**Volume per atom, minimum direct gap, effective hole mass and effective electron mass: crystals that contain calcium**

Below are 8 crystals that contain calcium, each with its volume per atom, minimum direct gap, effective hole mass and effective electron mass as calculated with PBE in GPAW.

<table>
<tr><th>crystal</th><th>structure</th><th>volume per atom (Å³)</th><th>minimum direct gap (eV)</th><th>hole mass (mₑ)</th><th>electron mass (mₑ)</th></tr>
<tr><td>CaReH9</td><td>P6_3/mmc</td><td>8.28</td><td>3.2</td><td>0.570</td><td>1.581</td></tr>
<tr><td>CaZnC2O6</td><td>R-3</td><td>11.15</td><td>4.9</td><td>2.366</td><td>0.998</td></tr>
<tr><td>CaCdF4</td><td>P4/mmm</td><td>13.83</td><td>4.3</td><td>2.029</td><td>0.512</td></tr>
<tr><td>BaCaO2</td><td>P-6m2</td><td>17.60</td><td>2.9</td><td>0.913</td><td>0.657</td></tr>
<tr><td>CaMg2As2</td><td>P-3m1</td><td>23.74</td><td>1.5</td><td>0.237</td><td>0.371</td></tr>
<tr><td>CaMg2BiAs</td><td>P3m1</td><td>27.12</td><td>0.5</td><td>0.170</td><td>0.080</td></tr>
<tr><td>CaPbSe2</td><td>R-3m</td><td>28.45</td><td>1.4</td><td>0.295</td><td>0.206</td></tr>
<tr><td>CaCdSeS</td><td>Pmm2</td><td>30.51</td><td>1.8</td><td>2.160</td><td>0.232</td></tr>
</table>

Crystals with a larger volume per atom mostly have a smaller effective electron mass. CaCdSeS and CaMg2BiAs go against this. CaCdSeS has the larger volume per atom, 30.51 Å³ to 27.12 Å³, while its effective electron mass of 0.232 mₑ is larger than the 0.080 mₑ of CaMg2BiAs. The volume per atom ranges from 8.28 Å³ for CaReH9 up to 30.51 Å³ for CaCdSeS.

A calculation of this kind does not settle whether each crystal can be made. Several may exist only on paper.